Log entry: band gap, mean nearest-neighbour distance and effective electron mass of crystals of three elements

Table of band gap, mean nearest-neighbour distance and effective electron mass for 6 crystals of three elements. The calculations were done in VASP 6.6.1 with PBE. The mean atomic mass doesn't depend on the calculations at all. It follows from the formula.

```
crystal         structure  band gap (eV)  mean atomic mass (u)  mean nearest-neighbour distance (Å)  electron mass (mₑ)
WSiO5                  Pm           2.54                 41.70                                 1.75               2.712
RbNbO3   cubic perovskite           1.44                 45.27                                 2.20               0.396
LaScO3               Pmm2           1.79                 46.37                                 2.19               0.671
ZrHf3O8             P-43m           4.31                 62.89                                 2.10               1.035
Sr3SiSe              P3m1           0.51                 73.98                                 3.12               0.200
Cs3HBr2             P-6m2           2.72                 93.26                                 3.54               0.438
```

ZrHf3O8 comes out with the largest band gap, 4.31 eV. The smallest band gap belongs to Sr3SiSe, at 0.51 eV. In most cases the crystal with the larger band gap also has the larger effective electron mass. ZrHf3O8 and WSiO5 don't fit this. The band gap of ZrHf3O8 is larger (4.31 eV vs. 2.54 eV), but its effective electron mass of 1.035 mₑ is smaller than the 2.712 mₑ of WSiO5.